The table gives the electron affinity and ionisation energy calculated for 8 single layers. The calculations were performed with GPAW at the LDA level.

| crystal | electron affinity (eV) | ionisation energy (eV) |
|---|---|---|
| C | 4.519 | 4.5 |
| Mo2SeS3 | 4.188 | 6.0 |
| Sb4Te3S3 | 4.626 | 5.2 |
| Sb8TeSe6S5 | 4.702 | 5.3 |
| GaAs | 5.298 | 5.4 |
| HC | 1.575 | 5.0 |
| HfO2 | 3.347 | 8.2 |
| Sb2TeS2 | 4.710 | 5.3 |

The highest ionisation energy in the table is found for HfO2 (8.2 eV), and the lowest for C (4.5 eV). The ionisation energy does not vary in any systematic way with the electron affinity for these crystals.